## Results for crystals of space group Imma: mean nearest-neighbour distance, bulk modulus and shear modulus

The following 9 crystals of space group Imma were calculated with PBEsol. The program was the unnamed code. The table shows their mean nearest-neighbour distance, bulk modulus and shear modulus.

| crystal | mean nearest-neighbour distance (Å) | bulk modulus (GPa) | shear modulus (GPa) |
|---|---|---|---|
| LiPTeO6 | 1.798 | 148.35 | 110.4 |
| Ge2SnN4 | 1.961 | 205.82 | 138.3 |
| NbCrN2 | 2.089 | 297.57 | 136.4 |
| PtSnS4 | 2.412 | 45.00 | 28.7 |
| PtSnSe4 | 2.539 | 36.32 | 22.8 |
| PtSnTe4 | 2.725 | 24.30 | 13.2 |
| TiTaW | 2.737 | 210.98 | 66.6 |
| Ca3GeS | 2.743 | 41.15 | 17.4 |
| LiInTe2 | 2.919 | 39.80 | 15.3 |

Crystals with a larger mean nearest-neighbour distance tend to have a lower shear modulus. The rule is not strict. TiTaW is an exception. Its mean nearest-neighbour distance is larger than that of PtSnSe4 (2.737 Å against 2.539 Å). Yet its shear modulus, 66.6 GPa, is higher than that of PtSnSe4, 22.8 GPa. Another exception appears when Ca3GeS is compared with PtSnTe4. Ca3GeS has a larger mean nearest-neighbour distance (2.743 Å against 2.725 Å). Its shear modulus is still higher (17.4 GPa against 13.2 GPa).